## Calculated electron affinity, ionisation energy and minimum direct gap of films that contain bromine

We ran MS2 calculations in GPAW on 6 films that contain bromine and collected their electron affinity, ionisation energy and minimum direct gap in the table below. Keep in mind that the geometries were taken from a PBEsol relaxation done beforehand.

| crystal | crystal structure | film | electron affinity (eV) | ionisation energy (eV) | minimum direct gap (eV) |
|---|---|---|---|---|---|
| Ge3Br(111) | – | 10 Å, H-capped, Br at the surface | 5.04 | 5.67 | 0.625 |
| CsRbSiI5Br(010) | Imm2 | 11.9 Å | 4.97 | 5.77 | 0.795 |
| Li2IBr(11-20) | – | 8 Å, I at the surface | 1.73 | 7.04 | 5.308 |
| LiBr(11-20) | – | 8 Å, Br at the surface | 1.67 | 7.49 | 5.823 |
| Li2BrCl(11-20) | P3m1 | 16.0 Å | 1.48 | 7.46 | 5.978 |
| Li2BrF(11-20) | – | 8 Å, F at the surface | 1.14 | 6.60 | 5.459 |

Crystals with a larger minimum direct gap tend to have a higher ionisation energy as well, though this is a tendency and not a strict rule. Take Li2BrCl(11-20) (minimum direct gap 5.978 eV, ionisation energy 7.46 eV) and LiBr(11-20) (minimum direct gap 5.823 eV, ionisation energy 7.49 eV). The first has the larger minimum direct gap, but its ionisation energy is lower, which goes against the trend. Of all the entries, Li2BrCl(11-20) has the largest minimum direct gap, at 5.978 eV, and Ge3Br(111) has the smallest, at 0.625 eV.